This table gives calculated values of density and volume per atom for 13 crystals that contain zirconium. The calculations were done with LDA in GPAW. Bear in mind that the mean atomic mass needs no calculation of this kind, since it comes straight from the formula.

| crystal | structure | density (g/cm³) | mean atomic mass (u) | volume per atom (Å³) |
|---|---|---|---|---|
| Zr2N2O | I4/mmm | 4.4 | 45.3 | 17.0 |
| Ba4ZrSnO8 | C2/m | 6.6 | 63.4 | 15.9 |
| ZrNbCN | P4/mmm | 7.8 | 52.5 | 11.1 |
| SrZr2PbO6 | Pmm2 | 6.9 | 57.3 | 13.8 |
| ZrHfB2 | P4/mmm | 8.8 | 72.8 | 13.7 |
| Zr2Fe3Ge | P6_3/mmc | 8.5 | 70.4 | 13.7 |
| ZrSi2O6 | C2 | 3.0 | 27.0 | 14.7 |
| ZrSe2 | P4_2/nmc | 6.1 | 83.1 | 22.7 |
| ZrHfSi2O8 | I-4m2 | 5.9 | 37.8 | 10.6 |
| ZrTaC2 | R-3m | 10.7 | 74.0 | 11.5 |
| ZrTiW2Si4 | Pmm2 | 8.5 | 77.4 | 15.1 |
| ZrHfO4 | P-4m2 | 8.7 | 55.6 | 10.6 |
| ZrInCu2 | Heusler | 9.0 | 83.3 | 15.4 |

As a rule, crystals with a higher density also have a higher mean atomic mass, though there are exceptions. Compared with ZrSe2, ZrHfO4 has the higher density (8.7 g/cm³ against 6.1 g/cm³), yet its mean atomic mass of 55.6 u is lower than the 83.1 u of ZrSe2. The volume per atom explains this result. For ZrSe2 it is 22.7 Å³, and for ZrHfO4 it is 10.6 Å³. As density is mean atomic mass divided by volume per atom, the roomier packing of ZrSe2 makes it the less dense crystal, despite its heavier atoms. The 6 crystals that contain oxygen have a mean density of 5.9 g/cm³, while the rest have a mean of 8.5 g/cm³. The density ranges from 3.0 g/cm³ for ZrSi2O6 up to 10.7 g/cm³ for ZrTaC2.